# Crystals with the cubic perovskite structure: bulk modulus and maximum zone-centre phonon frequency without LO shift

The values in the following table, the bulk modulus and maximum zone-centre phonon frequency without LO shift of 19 crystals with the cubic perovskite structure, were obtained from PBEsol calculations in VASP 6.6.1.

```
crystal  bulk modulus (GPa)  max. phonon at Γ, no LO shift (cm⁻¹)
CuWO3                242.77                                   676
CaNbO3               192.83                                   663
BaTaO3               197.06                                   563
KPbCl3                24.86                                   145
CaTlF3                57.45                                   420
BaNbO3               186.17                                   532
LaAuO3               170.03                                   696
CsCdBr3               29.79                                   155
BaRuO3               171.05                                   513
KSnF3                 46.69                                   138
TaClF3               159.52                                   410
PbTiO3               190.00                                   487
NbPbO3               195.88                                   552
CaWO3                215.38                                   717
CaCuH3                82.94                                  1206
BaWO3                208.57                                   601
NbSnO3               197.26                                   558
SrWO3                211.86                                   676
RbSnF3                46.92                                   128
```

The bulk modulus and the maximum zone-centre phonon frequency without LO shift largely go together: a higher bulk modulus usually comes with a higher maximum zone-centre phonon frequency without LO shift. One exception is NbSnO3, which has a higher bulk modulus than CaCuH3 (197.26 GPa against 82.94 GPa) but a lower maximum zone-centre phonon frequency without LO shift (558 cm⁻¹ against 1206 cm⁻¹). The comparison of BaTaO3 and LaAuO3 gives one more exception, because BaTaO3 has the higher bulk modulus (197.06 GPa against 170.03 GPa) and still a maximum zone-centre phonon frequency without LO shift that is lower, namely 563 cm⁻¹ for BaTaO3 compared with 696 cm⁻¹ for LaAuO3. Of the crystals in the table, CuWO3 has the highest bulk modulus, at 242.77 GPa, while KPbCl3 has the lowest, at 24.86 GPa. The mean bulk modulus is 198.24 GPa for the 12 crystals that contain oxygen and 64.02 GPa for those that do not. Along the series CaWO3 215.38 GPa, SrWO3 211.86 GPa, BaWO3 208.57 GPa, in which a single element moves down its group, the bulk modulus falls at each step.